Formation energy and mean nearest-neighbour distance of crystals of space group I4/mmm

Listed below are 9 crystals of space group I4/mmm with their formation energy and mean nearest-neighbour distance, as obtained from PBEsol calculations in VASP 6.6.1. The mean atomic mass is not a calculated result but follows directly from the chemical formula.

\begin{tabular}{lrrr}
\hline
crystal & formation energy (eV/atom) & mean atomic mass (u) & mean nearest-neighbour distance (Å) \\
\hline
Sr3Hf2O7 & -3.372 & 61.0 & 2.18 \\
In2NiF4 & -1.575 & 52.0 & 2.23 \\
YAlIn2N4 & -0.616 & 50.2 & 2.15 \\
ScGa2Ni2 & -0.506 & 60.4 & 2.45 \\
Hf2Ru3N5 & -0.493 & 73.0 & 2.10 \\
ZnPb4Se5 & -0.460 & 128.9 & 2.77 \\
YGaIn2N4 & -0.402 & 55.5 & 2.16 \\
CoPtMo2 & -0.163 & 111.5 & 2.64 \\
MnAu2 & -0.070 & 149.6 & 2.74 \\
\hline
\end{tabular}

Of all entries, ZnPb4Se5 has the largest mean nearest-neighbour distance, at 2.77 Å, and Hf2Ru3N5 the smallest, at 2.10 Å. The mean nearest-neighbour distance and the mean atomic mass largely increase together: the higher the mean atomic mass, the larger the mean nearest-neighbour distance in most cases. An exception to this tendency is Hf2Ru3N5: its mean atomic mass is higher than that of In2NiF4 (73.0 u against 52.0 u), yet its mean nearest-neighbour distance is smaller (2.10 Å against 2.23 Å).